### Volume per atom, density and formation energy of crystals of space group P3m1

This table summarises the volume per atom, density and formation energy of 12 crystals of space group P3m1. The values are not measured but were calculated with PET-MAD-S 1.6 in UPET 0.3.1. Of the quantities listed, only the mean atomic mass is independent of the calculations, since it is fixed by the formula.

| crystal | volume per atom (Å³) | mean atomic mass (u) | density (g/cm³) | formation energy (eV/atom) |
|---|---|---|---|---|
| Pt7Si2Ge2 | 16.57 | 142.5 | 14.28 | -0.3556 |
| SnPbSeS | 28.51 | 109.2 | 6.36 | -0.5019 |
| AlGa2In3N6 | 13.27 | 49.6 | 6.20 | -0.4608 |
| Cd4HgSe5 | 29.04 | 104.5 | 5.98 | -0.6627 |
| CdPbTe2 | 40.87 | 143.7 | 5.84 | -0.4239 |
| GaIn5Sb6 | 33.98 | 114.5 | 5.60 | -0.2151 |
| InAlN2 | 12.87 | 42.5 | 5.48 | -0.7682 |
| Cu3SeS2 | 18.13 | 55.6 | 5.09 | -0.2599 |
| CsTiTlBr6 | 33.56 | 96.1 | 4.75 | -1.6078 |
| MgZnTe2 | 31.06 | 86.2 | 4.61 | -0.8158 |
| YSc4BN6 | 13.68 | 30.3 | 3.68 | -1.5196 |
| Sc4AlBN6 | 12.47 | 25.1 | 3.35 | -1.4689 |

The volume per atom and the mean atomic mass rise together in most cases, though not in every pair of crystals. CsTiTlBr6 departs from this trend. Its volume per atom is larger than that of Pt7Si2Ge2 (33.56 Å³ against 16.57 Å³), yet its mean atomic mass is lower (96.1 u against 142.5 u).